# Calculated density, mean nearest-neighbour distance and Debye temperature of crystals of space group Amm2

For 13 crystals of space group Amm2 we calculated the density, mean nearest-neighbour distance and Debye temperature with PET-OMAD-S, using UPET 0.3.1. The results are collected in the table below.

| crystal | density (g/cm³) | mean nearest-neighbour distance (Å) | elastic Debye temperature (K) |
|---|---|---|---|
| CsK5S6 | 2.33 | 2.65 | 217 |
| Al4BiP3 | 3.73 | 2.41 | 341 |
| Sc3ZrB2C4 | 4.26 | 1.78 | 619 |
| Ca2GaPb | 5.26 | 3.02 | 228 |
| Ga4Sb3P | 5.34 | 2.51 | 259 |
| Ba2Ge5Sn | 6.10 | 2.85 | 204 |
| WGeO5 | 6.43 | 1.86 | 518 |
| TaNbSi2 | 8.74 | 2.63 | 338 |
| Sc3Ta3AlGaN2 | 8.75 | 2.28 | 384 |
| Zr2GaBi | 8.89 | 2.76 | 242 |
| WMoSi2Ge2 | 9.45 | 2.62 | 538 |
| Ti4TaNbRu6 | 10.15 | 2.66 | 403 |
| Ta5NbC3N3 | 12.82 | 2.10 | 511 |

In general, the mean nearest-neighbour distance tends to be smaller where the Debye temperature is higher. The comparison of Ti4TaNbRu6 with Ga4Sb3P runs counter to this trend. Although Ti4TaNbRu6 has the higher Debye temperature of the two (403 K against 259 K), its mean nearest-neighbour distance is larger (2.66 Å against 2.51 Å). WMoSi2Ge2 and Sc3Ta3AlGaN2 likewise run against the trend, since WMoSi2Ge2 has the higher Debye temperature (538 K against 384 K) but a larger mean nearest-neighbour distance (2.62 Å against 2.28 Å).